Using SevenNet, SevenNet-l3i5 calculations were carried out for 10 point defects in crystals that contain lanthanum. The table holds their calculated distance to the site's neighbours, change in volume per atom and substitution energy.

```
crystal    crystal structure                      defect  mean distance to neighbours (Å)  change in volume (%)  substitution energy (eV)
LaP3O9                C222_1   N-doped, cell of 26 atoms                             1.60                  1.49                     5.282
KLaTa2O6              P4/mmm   P-doped, cell of 30 atoms                             2.26                  4.08                     4.448
La6In2CO              P4/mmm   N-doped, cell of 40 atoms                             2.55                  0.26                     2.759
LaHO                  P4/nmm  Cl-doped, cell of 24 atoms                             2.87                  6.18                     2.626
LaCO                    C2/m  As-doped, cell of 24 atoms                             1.70                  4.03                     1.703
CaLa2SnO6                R-3  Sb-doped, cell of 40 atoms                             2.03                 -0.68                     1.343
LaSn3             Cu3Au type   Y-doped, cell of 32 atoms                             3.34                 -0.69                     0.567
Li6LaYBi4               P2/m  Ge-doped, cell of 24 atoms                             2.99                 -2.62                     0.485
LaAlO3                  R-3c   Y-doped, cell of 40 atoms                             2.67                 -0.64                     0.406
LaRu2P2               I4/mmm  Co-doped, cell of 25 atoms                             2.26                 -0.73                     0.181
```

A larger change in volume per atom tended to go with a higher substitution energy. An exception appeared between Cl-doped LaHO and N-doped LaP3O9. The change in volume per atom was 6.18 % for Cl-doped LaHO and 1.49 % for N-doped LaP3O9, but the substitution energy was 2.626 eV and 5.282 eV, so the substitution energy of Cl-doped LaHO was lower. A further departure was recorded for As-doped LaCO relative to N-doped La6In2CO. Its change in volume per atom was larger (4.03 % against 0.26 %), and its substitution energy was nevertheless lower (1.703 eV against 2.759 eV). The 7 crystals that contain oxygen had a mean change in volume per atom of 2.10 %. The others had a mean of -1.35 %. With an almost equal change in volume per atom, at 4.08 % and 4.03 %, P-doped KLaTa2O6 and As-doped LaCO still differed in the substitution energy, at 4.448 eV and 1.703 eV. The change in volume per atom was largest for Cl-doped LaHO, with 6.18 %, and smallest for Ge-doped Li6LaYBi4, with -2.62 %. Only neutral defects were considered, and the pure elements served as the reservoirs for exchanged atoms.